**Point defects in crystals that contain sulfur and their density of states near the Fermi level, change in volume per atom and distance to the site's neighbours**

For 10 point defects in crystals that contain sulfur we ran optB88-vdW calculations in CP2K. The table shows the resulting density of states near the Fermi level, change in volume per atom and distance to the site's neighbours.

```
crystal      crystal structure                      defect  DOS within 0.4 eV of the Fermi level (states/eV per atom)  change in volume (%)  mean distance to neighbours (Å)
Ir3S8                      R-3   P-doped, cell of 33 atoms                                                        0.1                -0.481                            2.329
NbW2MoS8                 P-6m2                    3.12% Sb                                                        0.2                 1.760                            2.974
Zr2Hf3Te5S5               P3m1                    16.7% Sc                                                        0.2                -0.125                            2.564
TaNbS8                    P422                    6.25% Se                                                        0.2                 1.105                            2.355
TaWTeS3                   P3m1                    8.33% Cl                                                        0.3                 0.158                            2.600
TaWSeS3                   P3m1                    5.56% Sb                                                        0.4                 2.403                            2.942
Hf2TeSeS2                   Pm  Ta-doped, cell of 24 atoms                                                        0.4                -1.460                            2.544
TaMoS4                   P-6m2  Cl-doped, cell of 24 atoms                                                        0.5                -0.576                            2.522
ReSnS4                   P-6m2  Br-doped, cell of 24 atoms                                                        0.5                 2.004                            2.784
HfWTe3S                   P3m1   V-doped, cell of 24 atoms                                                        0.5                -2.275                            2.500
```

Crystals with a larger change in volume per atom tend to have a larger distance to the site's neighbours as well, though not in every case. An example that breaks the pattern: TaNbS8 with 6.25% Se (change in volume per atom 1.105 %, distance to the site's neighbours 2.355 Å) and Ta-doped Hf2TeSeS2 (change in volume per atom -1.460 %, distance to the site's neighbours 2.544 Å). Although the change in volume per atom of TaNbS8 with 6.25% Se is larger, its distance to the site's neighbours is smaller. Crystals that contain hafnium (3 of them) have a mean change in volume per atom of -1.287 %, whereas the other crystals average 0.910 %. The largest change in volume per atom in the table belongs to TaWSeS3 with 5.56% Sb (2.403 %). The smallest change in volume per atom belongs to V-doped HfWTe3S (-2.275 %).